I have now computed volume per atom and density for 12 crystals of space group P-3m1 with MACE-MPA-0, running MACE 0.3.16, and the results are collected in the following table. The mean atomic mass column is taken from the formulas and not from any of the runs.

```
crystal      volume per atom (Å³)  density (g/cm³)  mean atomic mass (u)
MgHfCu2S4                  20.965            4.536                 57.27
ScNb                       21.369            5.356                 68.93
Ti3Nb3Al2C4                13.112            5.534                 43.69
Sr2NbSbTe6                 34.583            5.548                115.55
CoNiS2                     13.077            5.770                 45.44
LaYO3                      15.220            6.018                 55.16
Sn3Te2Se                   30.906            6.181                115.05
ZrCr2MoN4                   9.839            7.325                 43.40
Ba3Ta2CoO9                 14.229            7.600                 65.12
Fe2Ni                      11.644            8.099                 56.79
InAg                       21.828            8.470                111.34
Pt2Ru3                     16.721           13.772                138.67
```

Among these results, ZrCr2MoN4 has the smallest volume per atom (9.839 Å³) and Sr2NbSbTe6 the largest volume per atom (34.583 Å³). Broadly, a crystal with a larger volume per atom also has a higher mean atomic mass in these results.

I note an exception in InAg compared with Pt2Ru3: its volume per atom is larger (21.828 Å³ versus 16.721 Å³), while its mean atomic mass is lower (111.34 u versus 138.67 u). I also found Ti3Nb3Al2C4 and Fe2Ni to go against the trend. The volume per atom of Ti3Nb3Al2C4 is larger, at 13.112 Å³ compared with 11.644 Å³ for Fe2Ni, but its mean atomic mass is lower, at 43.69 u against 56.79 u.